Here 14 crystals of space group P-6m2 that contain sulfur are set side by side by their maximum atomic spin moment and lattice parameter a. Every value was computed with PBE+D3(BJ) using VASP 6.6.1.

| crystal | max. spin moment of an atom (μB) | a (Å) |
|---|---|---|
| Nb3MoS8 | 0.0 | 3.263 |
| Re3WSe4S4 | 0.2 | 3.161 |
| ReMo3S8 | 0.2 | 3.146 |
| TiReSe2S2 | 0.4 | 3.329 |
| ReMo2SnS8 | 0.4 | 3.285 |
| TiReTe2S2 | 0.4 | 3.369 |
| VW3Se4S4 | 0.7 | 3.216 |
| V2WMoS8 | 0.7 | 3.145 |
| VWMo2S8 | 0.7 | 3.148 |
| VW2MoS8 | 0.7 | 3.149 |
| V2SeS3 | 0.8 | 3.172 |
| NbVMo2S8 | 0.8 | 3.185 |
| VMo2SnS8 | 0.8 | 3.262 |
| V3WSe4S4 | 0.8 | 3.209 |

No consistent relation between the maximum atomic spin moment and the lattice parameter a emerges from these values. Calculations like these do not establish that every crystal listed can be made, and some exist only as theoretical proposals.